The following table holds calculated longitudinal speed of sound, elastic constant C33 and bulk modulus for 12 crystals that contain lead. The unnamed code was used with PBEsol for all of them.

| crystal | longitudinal speed of sound (km/s) | C33 (GPa) | bulk modulus (GPa) |
|---|---|---|---|
| Cs2Pb2O3 (R-3m) | 2.519 | 37 | 21.94 |
| BaHf2PbO6 (P4/mmm) | 5.668 | 345 | 172.73 |
| Pb4Te3Se (R3m) | 2.887 | 51 | 38.63 |
| GePbC2 (P3m1) | 5.413 | 313 | 130.27 |
| La2HfPbO6 (R-3) | 4.451 | 119 | 96.16 |
| Hf2SnPbO6 (P4/mmm) | 5.598 | 348 | 176.53 |
| Li4Ag2PbBi (R3m) | 3.130 | 100 | 46.24 |
| Pb3SeS2 (I4/mmm) | 3.539 | 144 | 57.42 |
| MgPb2Br6 (P-31m) | 2.972 | 42 | 32.36 |
| ZnCu2PbS4 (I-42m) | 4.411 | 92 | 72.93 |
| Cu2PbS2 (I4/mmm) | 3.946 | 123 | 83.72 |
| ZnNiPb2 (P-3m1) | 3.136 | 122 | 69.03 |

Crystals with a higher bulk modulus mostly have a higher longitudinal speed of sound as well. The tendency does not hold for Pb4Te3Se and MgPb2Br6. The bulk modulus of Pb4Te3Se is 38.63 GPa, that of MgPb2Br6 is 32.36 GPa. The longitudinal speed of sound of Pb4Te3Se is 2.887 km/s, that of MgPb2Br6 is 2.972 km/s, so it is lower for Pb4Te3Se. Split the table into two groups. The 3 crystals that contain hafnium have a mean bulk modulus of 148.47 GPa. The rest have a mean of 61.39 GPa.